Listed below are 8 crystals that contain aluminium with their Poisson's ratio, elastic constant C13, elastic constant C11 and birefringence, as obtained from PBEsol calculations in VASP 6.6.1.

```
crystal          Poisson's ratio  C13 (GPa)  C11 (GPa)  birefringence, extraordinary less ordinary index
AlBiO3 (R3c)                0.26         52     308.59                                           −0.0587
YAlO3 (R-3)                 0.33        105     304.24                                           −0.0411
AlAgO2 (R-3m)               0.33         74     303.75                                           −0.1723
Sc2AlBiO6 (R3)              0.30         96     302.27                                           −0.0295
LiAlGeO4 (I-4)              0.26         57      81.53                                            0.0286
AlPO4 (I-4)                 0.09         12      64.34                                            0.0034
AlAsO4 (P3_221)             0.19         17      49.91                                            0.0163
LiAlTe2 (I-42d)             0.32         26      41.37                                            0.0662
```

Crystals with a higher elastic constant C13 tend to have a higher Poisson's ratio. An exception is LiAlGeO4: its elastic constant C13 is higher than that of LiAlTe2 (57 GPa against 26 GPa), but its Poisson's ratio is lower (0.26 against 0.32).